# Calculated distance to the site's neighbours and substitution energy of antimony-doped crystals

Using the unnamed code, the distance to the site's neighbours and substitution energy were calculated at the PBEsol level for 11 antimony-doped crystals, and the values are summarised in the following table.

```
crystal       crystal structure                      defect  mean distance to neighbours (Å)  substitution energy (eV)
Ti2Sn                  P6_3/mmc  Sb-doped, cell of 36 atoms                           2.8980                     -0.12
HfMoAs4                      Cm  Sb-doped, cell of 36 atoms                           2.8947                      0.48
Ge2Sn4Te3Se3                 Pm  Sb-doped, cell of 24 atoms                           3.0371                      0.56
LaRhSi3                    I4mm  Sb-doped, cell of 25 atoms                           2.7422                      0.65
Pt2SiGe                      Pm  Sb-doped, cell of 32 atoms                           2.7665                      1.01
PtS                      P4_2/m  Sb-doped, cell of 32 atoms                           2.6267                      1.10
WSiGe                      C2/m  Sb-doped, cell of 36 atoms                           2.7458                      1.48
InN                    wurtzite  Sb-doped, cell of 36 atoms                           2.6185                      2.61
GaN                 zinc blende  Sb-doped, cell of 32 atoms                           2.2024                      4.43
BeS                 zinc blende  Sb-doped, cell of 54 atoms                           2.3345                      4.77
WSi2                     I4/mmm  Sb-doped, cell of 48 atoms                           2.7564                      6.99
```

Values of the distance to the site's neighbours range from 2.2024 Å for Sb-doped GaN to 3.0371 Å for Sb-doped Ge2Sn4Te3Se3. The substitution energy broadly decreases as the distance to the site's neighbours increases across the table. The comparison of Sb-doped WSi2 with Sb-doped PtS runs counter to this trend. Although Sb-doped WSi2 has the larger distance to the site's neighbours of the two (2.7564 Å against 2.6267 Å), its substitution energy is higher (6.99 eV against 1.10 eV). The mean distance to the site's neighbours is 2.8498 Å for the 3 crystals that contain germanium and 2.6342 Å for those that do not.